The table below gives the ionisation energy and band gap for 14 films with (11-20) faces. All numbers come from PBEsol calculations run in VASP 6.6.1.

| crystal | crystal structure | film | ionisation energy (eV) | band gap (eV) |
|---|---|---|---|---|
| ZrSiC2(11-20) | P6_3mc | 5.0 Å | 3.85 | 0.2 |
| SrAl2Si2(11-20) | P-3m1 | 4.2 Å | 4.09 | 0.7 |
| Ge(11-20) | R-3 | 12.3 Å, H-capped | 4.26 | 0.3 |
| GeSn2C(11-20) | R3m | 5.9 Å | 4.38 | 0.2 |
| SiGe2Pb(11-20) | R3m | 4.2 Å | 4.70 | 0.3 |
| GeSn2Te2S(11-20) | P3m1 | 4.2 Å | 4.79 | 1.0 |
| Ga4InAs5(11-20) | R3m | 6.1 Å | 5.00 | 0.2 |
| HgCdTe2(11-20) | R3m | 6.9 Å | 5.06 | 1.0 |
| In3SbPN(11-20) | P3m1 | 4.0 Å | 5.15 | 1.3 |
| K5Br2Cl3(11-20) | R-3m | 6.8 Å | 5.52 | 3.9 |
| GaAlP2(11-20) | R3m | 9.6 Å | 5.53 | 0.9 |
| Ga2AsP(11-20) | P3m1 | 3.9 Å | 5.66 | 1.8 |
| MgHg2SeS2(11-20) | P3m1 | 4.2 Å | 5.97 | 2.3 |
| SrGeTeO6(11-20) | P312 | 7.6 Å | 6.78 | 1.5 |

Most crystals with a larger band gap also show a higher ionisation energy. This does not have to hold for every pair. The trend does not hold for SrAl2Si2(11-20) and Ga4InAs5(11-20). SrAl2Si2(11-20) has a band gap of 0.7 eV, while Ga4InAs5(11-20) has 0.2 eV. However, SrAl2Si2(11-20) has an ionisation energy of 4.09 eV, which is lower than the 5.00 eV of Ga4InAs5(11-20). A mean ionisation energy of 4.21 eV is found for the 3 crystals that contain silicon. The remaining crystals give a mean of 5.28 eV.